### A table of volumes per atom for crystals that contain oxygen

We calculated the volumes per atom for 11 crystals that contain oxygen, using PBE+D3(BJ) in VASP 6.6.1, and collected the results in the table that follows. The mean atomic mass is just the formula worked out, not something the calculations produce.

| crystal | mean atomic mass (u) | volume per atom (Å³) |
|---|---|---|
| AsPH8C4S2O (P-1) | 14.24 | 11.3 |
| TiP2O2 (P-3m1) | 28.36 | 13.5 |
| H2CNO (P2_1/c) | 8.81 | 8.9 |
| LaTaNO2 (Imma) | 73.17 | 13.1 |
| Sr2Sb2O (P-3m1) | 86.95 | 25.6 |
| V2O5 (Pmmn) | 25.98 | 12.8 |
| BaO2 (I4/mmm) | 56.44 | 16.9 |
| HfIn4SiO6 (C2) | 63.49 | 15.2 |
| LiO (P6_3/mmc) | 11.47 | 7.8 |
| Ga2O3 (R-3c) | 37.49 | 9.9 |
| WBrCl3O (P1) | 64.35 | 24.5 |

Of all the crystals here, the volume per atom is largest for Sr2Sb2O (25.6 Å³) and smallest for LiO (7.8 Å³). Looking across the table, a larger volume per atom tends to come with a higher mean atomic mass. Compare BaO2 with LaTaNO2. The volume per atom is larger for BaO2 (16.9 Å³ against 13.1 Å³), but the mean atomic mass of BaO2 is lower (56.44 u against 73.17 u).